# Crystals that contain oxygen: minimum direct gap and density

Below are 7 crystals that contain oxygen. For each, minimum direct gap and density were computed with MS1 in VASP.

```
crystal    structure  minimum direct gap (eV)  density (g/cm³)
SnO2            Pa-3                     1.38            7.445
In2O3           C2/m                     1.32            6.857
La2O3          P-3m1                     4.37            6.588
BaSrSb2O6         Cm                     1.78            6.241
LaCuO2          R-3m                     2.90            5.359
Ti3GeO8         Pmmm                     1.86            4.623
Sc2Ge2O7        C2/m                     4.98            4.139
```

No crystal in the table exceeds Sc2Ge2O7 in minimum direct gap, at 4.98 eV. None falls below In2O3, at 1.32 eV. Sort the rows by density, and the minimum direct gap mostly falls. La2O3 breaks the tendency. With 6.588 g/cm³, its density is higher than the 4.623 g/cm³ of Ti3GeO8. Its minimum direct gap of 4.37 eV is larger than the 1.86 eV of Ti3GeO8.